For 16 crystals that contain tin, the Young's modulus and volume per atom were obtained from PET-OMat-S calculations carried out in UPET, and the results are compiled below.

| crystal | structure | Young's modulus (GPa) | volume per atom (Å³) |
|---|---|---|---|
| Cr6GeSn | P-3m1 | 176.2 | 13.3 |
| Si4SnC | P2/c | 139.7 | 18.2 |
| HfSi2GeSn2N8 | Pm | 134.9 | 14.0 |
| Th3Co3Sn2Pb | Amm2 | 118.9 | 21.6 |
| SiGe8SnC2 | Cm | 115.4 | 20.1 |
| Pd4Ge2SnPb | Pm | 90.6 | 18.7 |
| Ni8Cu2Ag2Sn3Sb | I4/mmm | 89.6 | 14.0 |
| Mn2FeSn | Heusler | 84.7 | 14.6 |
| Si2GeSn5 | Cm | 68.7 | 30.6 |
| Cu4Hg2GeSnS8 | Amm2 | 63.7 | 21.1 |
| CuPd5Sn2 | Pmm2 | 61.3 | 16.1 |
| Cd2GeSnAs4 | P1 | 50.0 | 28.3 |
| Ge2SnTe2Se | P3m1 | 43.3 | 28.5 |
| Sn2PbTe2Se | P3m1 | 35.3 | 32.2 |
| SiGeSn2S8 | C2 | 30.4 | 27.0 |
| InAu2SnSb | P3m1 | 10.6 | 25.2 |

Crystals with a larger volume per atom tend to show a lower Young's modulus. An exception is provided by Th3Co3Sn2Pb and CuPd5Sn2: Th3Co3Sn2Pb has the larger volume per atom (21.6 Å³ against 16.1 Å³), yet its Young's modulus is higher (118.9 GPa against 61.3 GPa). The highest Young's modulus is found for Cr6GeSn (176.2 GPa), the lowest for InAu2SnSb (10.6 GPa).